Below you'll find minimum optical phonon frequency and band gap for 7 crystals that contain oxygen. These are calculated values (PBEsol, run in CP2K 2026.2).

| crystal | structure | min. optical phonon at Γ (cm⁻¹) | band gap (eV) |
|---|---|---|---|
| HfNbIr2O8 | C2/m | -25.77 | 0.0 |
| SnO2 | fluorite | 297.23 | 0.0 |
| InCuO2 | R-3m | 120.91 | 0.2 |
| CrAgO2 | R-3m | 88.47 | 0.3 |
| CaTaNO2 | P4/mmm | -251.08 | 0.5 |
| ZrO2 | P4_2/mnm | -97.73 | 3.5 |
| SiCO4 | F222 | -153.30 | 6.8 |

As a rule, a higher minimum optical phonon frequency goes along with a smaller band gap in this table, though it doesn't hold for every pair. A case that breaks the pattern is InCuO2. Its minimum optical phonon frequency is higher than that of HfNbIr2O8 (120.91 cm⁻¹ vs. -25.77 cm⁻¹), and still its band gap is larger, 0.2 eV against 0.0 eV for HfNbIr2O8.

With PBEsol, calculated band gaps usually come out below measured ones. If you see negative values among the phonon frequencies below, read them as imaginary frequencies. They tell you the structure isn't stable as it stands.